Calculated estimated Vickers hardness and maximum zone-centre phonon frequency without LO shift of crystals of space group Pa-3

You'll find 6 crystals of space group Pa-3 listed below together with their estimated Vickers hardness and maximum zone-centre phonon frequency without LO shift, each calculated with PBEsol using VASP.

| crystal | estimated Vickers hardness (GPa) | max. phonon at Γ, no LO shift (cm⁻¹) |
|---|---|---|
| GaAs | 7 | 249.4 |
| AlSb | 5 | 296.8 |
| GaP | 9 | 369.5 |
| AlP | 7 | 424.9 |
| InAs | 4 | 214.8 |
| AlAs | 6 | 345.0 |

Broadly, the higher the estimated Vickers hardness, the higher the maximum zone-centre phonon frequency without LO shift, though the rule is not strict. There are exceptions, such as GaAs compared with AlAs. The estimated Vickers hardness is higher for GaAs, at 7 GPa rather than 6 GPa, and yet the maximum zone-centre phonon frequency without LO shift is lower, at 249.4 cm⁻¹ rather than 345.0 cm⁻¹. AlP has the highest maximum zone-centre phonon frequency without LO shift in the table, at 424.9 cm⁻¹, and InAs the lowest, at 214.8 cm⁻¹.